Computed values: maximum gap near the Fermi level and distance to the site's neighbours of gallium-doped crystals

The table below lists the maximum gap near the Fermi level and distance to the site's neighbours of 12 gallium-doped crystals, all calculated with PBEsol in VASP.

| crystal | crystal structure | defect | max. gap near the Fermi level (eV) | mean distance to neighbours (Å) |
|---|---|---|---|---|
| CsCSN | Pnma | Ga-doped, cell of 32 atoms | 2.3 | 1.7875 |
| SiGeO4 | I-4 | Ga-doped, cell of 30 atoms | 4.5 | 1.8200 |
| CaLi2GeSO3 | Cm | Ga-doped, cell of 32 atoms | 3.5 | 1.8495 |
| Mg2SiO4 | spinel | Ga-doped, cell of 28 atoms | 4.4 | 1.8560 |
| AlF3 | R-3c | Ga-doped, cell of 32 atoms | 7.0 | 1.8836 |
| MgZnSiO4 | I2_12_12_1 | Ga-doped, cell of 28 atoms | 2.9 | 1.9555 |
| LaCrO3 | R-3c | Ga-doped, cell of 40 atoms | 1.3 | 1.9659 |
| Si5SnC6 | Pm | Ga-doped, cell of 24 atoms | 1.0 | 2.0113 |
| In2O3 | Ia-3 | Ga-doped, cell of 40 atoms | 1.0 | 2.0396 |
| SnSiO4 | P2_1 | Ga-doped, cell of 24 atoms | 2.8 | 2.0817 |
| Si9Ge | R3m | Ga-doped, cell of 40 atoms | 0.3 | 2.4068 |
| MgCdS2 | R-3m | Ga-doped, cell of 28 atoms | 1.0 | 2.6097 |

A quick scan shows that the distance to the site's neighbours ranges from 1.7875 Å for Ga-doped CsCSN up to 2.6097 Å for Ga-doped MgCdS2. As a general pattern, the distance to the site's neighbours tends to be smaller where the maximum gap near the Fermi level is larger. Some crystals may not follow it. Not every pair follows it. Compare Ga-doped AlF3 and Ga-doped CsCSN: the maximum gap near the Fermi level of Ga-doped AlF3 is 7.0 eV, that of Ga-doped CsCSN is 2.3 eV, but for the distance to the site's neighbours we find 1.8836 Å for Ga-doped AlF3 and 1.7875 Å for Ga-doped CsCSN, so the distance to the site's neighbours of Ga-doped AlF3 is larger. Likewise, comparing Ga-doped SnSiO4 and Ga-doped LaCrO3 shows that the tendency does not always hold. The maximum gap near the Fermi level is larger for Ga-doped SnSiO4 (2.8 eV) than for Ga-doped LaCrO3 (1.3 eV), but the distance to the site's neighbours is larger for Ga-doped SnSiO4 (2.0817 Å) than for Ga-doped LaCrO3 (1.9659 Å).